Crystals of space group R3m that contain phosphorus: minimum direct gap, density and volume per atom

The table lists minimum direct gap, density and volume per atom for 6 crystals of space group R3m that contain phosphorus, calculated with r2SCAN+D3(BJ) in VASP 6.6.1. Mean atomic mass is fixed by the formula and is not a calculated quantity.

```
crystal,mean atomic mass (u),minimum direct gap (eV),density (g/cm³),volume per atom (Å³)
AgBiPCl,95.8,1.54,6.814,23.350
SnPbP2,97.0,1.12,5.218,30.855
In5As2P3,81.7,0.58,5.131,26.436
GaBAsP,46.6,0.62,4.624,16.737
GaBPN,31.4,1.06,4.459,11.684
AlGaIn2P4,56.3,1.30,4.122,22.670
```

The table shows a tendency toward a higher mean atomic mass in crystals with a higher density. The tendency does not hold for AgBiPCl and SnPbP2. Although the density of AgBiPCl (6.814 g/cm³) is higher than that of SnPbP2 (5.218 g/cm³), its mean atomic mass (95.8 u) is lower than that of SnPbP2 (97.0 u). Larger volume per atom makes SnPbP2 less dense than AgBiPCl: 30.855 Å³ against 23.350 Å³. This outweighs the heavier atoms of SnPbP2, since density is mean atomic mass over volume per atom. Of the crystals listed, AgBiPCl has the highest density and AlGaIn2P4 the lowest. The mean density is 4.402 g/cm³ among the 3 crystals that contain gallium and 5.721 g/cm³ among the others.